# Crystals of three elements: volume per atom, elastic constant C44 and transverse speed of sound

Calculations with MACE-MPA-0 in MACE 0.3.16 were carried out for 10 crystals of three elements. The table gives the resulting volume per atom, elastic constant C44 and transverse speed of sound.

```
crystal	structure	volume per atom (Å³)	C44 (GPa)	transverse speed of sound (km/s)
Cd2AsI	R-3m	28.003	4.43	0.981
Ga2GeS	I-42d	22.785	27.42	2.268
MgBe2As2	P-3m1	16.267	23.32	3.125
TiPdSi	P4/nmm	15.648	74.85	2.901
ThGeO4	I4_1/amd	14.642	50.06	2.798
MgGeN2	R3m	12.513	46.62	3.933
TiAlNi4	F-43m	12.322	84.90	3.151
SiSn3O8	R-3	10.363	96.75	4.075
InB3N4	P-43m	8.141	95.55	4.374
ZrVH4	R-3m	7.931	43.16	3.037
```

There is a general tendency for the transverse speed of sound to be lower in crystals whose volume per atom is larger. Comparing MgGeN2 with ZrVH4 gives a counterexample. The volume per atom is larger for MgGeN2 (12.513 Å³ against 7.931 Å³), while the transverse speed of sound is higher (3.933 km/s against 3.037 km/s). Likewise, MgBe2As2 does not follow the tendency when set beside ThGeO4. Its volume per atom is larger (16.267 Å³ against 14.642 Å³ for ThGeO4), and yet its transverse speed of sound (3.125 km/s) is higher than that of ThGeO4 (2.798 km/s). The highest transverse speed of sound in the table belongs to InB3N4, at 4.374 km/s. The lowest belongs to Cd2AsI, at 0.981 km/s.